**Fermi velocity and mean nearest-neighbour distance across a set of crystals of two elements**

I ran r2SCAN calculations in the unnamed code for 16 crystals of two elements, and the table gives the resulting Fermi velocity and mean nearest-neighbour distance.

| crystal | mean Fermi velocity (×10⁵ m/s) | mean nearest-neighbour distance (Å) |
|---|---|---|
| VGa (Cmcm) | 2.973 | 2.53 |
| VCo (CsCl type) | 3.117 | 2.50 |
| PtIr (WC type) | 3.422 | 2.75 |
| Nb3Al (Immm) | 3.427 | 2.79 |
| ZrNi (Cmcm) | 3.558 | 2.64 |
| AgRu3 (I4/mmm) | 3.823 | 2.68 |
| MoGe2 (I4/mmm) | 4.175 | 2.66 |
| ThRh3 (Cu3Au type) | 4.617 | 2.90 |
| MoSb (CsCl type) | 5.078 | 2.86 |
| Ta2F (Fmmm) | 5.328 | 2.07 |
| VW (CsCl type) | 5.782 | 2.66 |
| ScH2 (fluorite) | 5.921 | 2.06 |
| ThIr (Cmcm) | 6.491 | 2.90 |
| MgB2 (P6/mmm) | 8.775 | 2.01 |
| InCu (P4/mmm) | 11.516 | 2.83 |
| Al3Cu (Cu3Au type) | 12.484 | 2.75 |

In this table the mean nearest-neighbour distance and the Fermi velocity showed no clear relation.